We report the minimum optical phonon frequency and shear modulus of 10 crystals of space group Cm. The values were obtained from PET-MAD-S 1.6 calculations in UPET 0.3.1.

\begin{tabular}{lrr}
\hline
crystal & min. optical phonon at Γ (cm⁻¹) & shear modulus (GPa) \\
\hline
Ga5InP6 & 65 & 46 \\
ScAl3In4N8 & 78 & 73 \\
In8AsN7 & 46 & 46 \\
Si5GeSnC5 & 98 & 121 \\
Ga5InSb6 & 42 & 29 \\
TiNbCN & 133 & 155 \\
Si3Ge5C2 & 90 & 70 \\
AlGa4Sb4As & 56 & 31 \\
TaW3C2N2 & 131 & 185 \\
Nb6AsP5 & 121 & 97 \\
\hline
\end{tabular}

The minimum optical phonon frequency is highest for TiNbCN and lowest for Ga5InSb6. In most cases, the crystals with the higher shear modulus also have the higher minimum optical phonon frequency. ScAl3In4N8 and Si3Ge5C2 run against this tendency. ScAl3In4N8 has the higher shear modulus of the two (73 GPa against 70 GPa), yet its minimum optical phonon frequency is lower (78 cm⁻¹ against 90 cm⁻¹). Separating the 4 crystals that contain indium from the rest gives mean minimum optical phonon frequency values of 58 cm⁻¹ and 105 cm⁻¹, respectively. Calculations such as these cannot show whether every crystal in the set can be made. Some are known only on paper.